## Computed density of states near the Fermi level and Fermi velocity of crystals of space group P4/mmm

Using FLEUR at the LDA level, we obtain the density of states near the Fermi level and Fermi velocity of 9 crystals of space group P4/mmm, listed in the table. We first relax all structures with r2SCAN and then run the calculations on them. Unlike the other columns, the mean atomic mass results from the formula alone.

| crystal | DOS within 0.2 eV of the Fermi level (states/eV per atom) | mean atomic mass (u) | mean Fermi velocity (×10⁵ m/s) |
|---|---|---|---|
| CuGePF | 0.16 | 46.5 | 11.314 |
| Al2SbAs | 0.53 | 62.7 | 6.284 |
| ZrHfB2 | 0.58 | 72.8 | 6.464 |
| CuPbPF | 0.21 | 80.2 | 10.264 |
| LiBi | 0.33 | 108.0 | 13.089 |
| GaSnTe2 | 0.55 | 110.9 | 5.953 |
| InAg2Au | 0.30 | 131.9 | 11.729 |
| RhW | 0.48 | 143.4 | 7.520 |
| IrW | 0.45 | 188.0 | 7.884 |

Among the crystals, ZrHfB2 reaches the highest density of states near the Fermi level with 0.58 states/eV per atom, while CuGePF shows the lowest density of states near the Fermi level with 0.16 states/eV per atom. In most cases a higher density of states near the Fermi level comes with a lower Fermi velocity. LiBi departs from this tendency. Its density of states near the Fermi level is higher than that of CuGePF (0.33 states/eV per atom against 0.16 states/eV per atom), but its Fermi velocity is higher (13.089 ×10⁵ m/s against 11.314 ×10⁵ m/s).